**Calculated density of states near the Fermi level, formation energy, volume per atom and density of crystals of space group P-62m**

The values below are calculated with PBEsol in VASP 6.6.1 and cover the density of states near the Fermi level, formation energy, volume per atom and density of 11 crystals of space group P-62m.

```json
[
  {"crystal": "CaAlCd", "DOS within 0.2 eV of the Fermi level (states/eV per atom)": 0.59, "formation energy (eV/atom)": -0.2384, "volume per atom (Å³)": 23.503, "density (g/cm³)": 4.2},
  {"crystal": "LaRhSn", "DOS within 0.2 eV of the Fermi level (states/eV per atom)": 0.69, "formation energy (eV/atom)": -0.8991, "volume per atom (Å³)": 22.254, "density (g/cm³)": 9.0},
  {"crystal": "ScHf5", "DOS within 0.2 eV of the Fermi level (states/eV per atom)": 0.66, "formation energy (eV/atom)": -0.0125, "volume per atom (Å³)": 21.660, "density (g/cm³)": 12.0},
  {"crystal": "Hf5Ta", "DOS within 0.2 eV of the Fermi level (states/eV per atom)": 1.18, "formation energy (eV/atom)": 0.0870, "volume per atom (Å³)": 20.882, "density (g/cm³)": 14.2},
  {"crystal": "HfTiSi", "DOS within 0.2 eV of the Fermi level (states/eV per atom)": 0.52, "formation energy (eV/atom)": -0.8114, "volume per atom (Å³)": 16.749, "density (g/cm³)": 8.4},
  {"crystal": "Hg2SnF6", "DOS within 0.2 eV of the Fermi level (states/eV per atom)": 0.13, "formation energy (eV/atom)": -1.7431, "volume per atom (Å³)": 16.079, "density (g/cm³)": 7.3},
  {"crystal": "HfRhSi", "DOS within 0.2 eV of the Fermi level (states/eV per atom)": 0.60, "formation energy (eV/atom)": -1.0979, "volume per atom (Å³)": 15.349, "density (g/cm³)": 11.2},
  {"crystal": "ScRuP", "DOS within 0.2 eV of the Fermi level (states/eV per atom)": 0.32, "formation energy (eV/atom)": -1.2479, "volume per atom (Å³)": 14.584, "density (g/cm³)": 6.7},
  {"crystal": "PdIrSi", "DOS within 0.2 eV of the Fermi level (states/eV per atom)": 0.65, "formation energy (eV/atom)": -0.5735, "volume per atom (Å³)": 13.986, "density (g/cm³)": 12.9},
  {"crystal": "TiCoGe", "DOS within 0.2 eV of the Fermi level (states/eV per atom)": 0.81, "formation energy (eV/atom)": -0.6707, "volume per atom (Å³)": 13.265, "density (g/cm³)": 7.5},
  {"crystal": "NiPdP", "DOS within 0.2 eV of the Fermi level (states/eV per atom)": 0.63, "formation energy (eV/atom)": -0.5395, "volume per atom (Å³)": 12.246, "density (g/cm³)": 8.9}
]
```

The volume per atom and the formation energy show no clear relation in this table. The largest volume per atom belongs to CaAlCd, with 23.503 Å³. At the other end, the volume per atom of NiPdP is smallest, with 12.246 Å³.